**Calculated formation energy and volume per atom of crystals of space group C2/c**

The table lists the formation energy and volume per atom of 10 crystals of space group C2/c, calculated with MACE-MPA-0 in MACE 0.3.16.

| crystal | formation energy (eV/atom) | volume per atom (Å³) |
|---|---|---|
| Cr2Cl5 | −1.0318 | 23.47 |
| Na2GeO2 | −1.3854 | 17.14 |
| NiPd3 | 0.0331 | 14.41 |
| TaBiO4 | −2.3952 | 13.45 |
| ZrSi2O6 | −3.1369 | 13.32 |
| HfSi2O6 | −3.2030 | 12.96 |
| TiSi2O6 | −3.0144 | 12.08 |
| Al2Ge2O7 | −2.4318 | 11.89 |
| AlCo2Cu | −0.1139 | 11.65 |
| CO2 | −0.9416 | 8.06 |

Cr2Cl5 has the largest volume per atom in the table, 23.47 Å³, and CO2 the smallest, 8.06 Å³. No clear link between volume per atom and formation energy appears in these values. For TiSi2O6 12.08 Å³, ZrSi2O6 13.32 Å³, HfSi2O6 12.96 Å³, where only one element changes down its group, the volume per atom follows no single direction.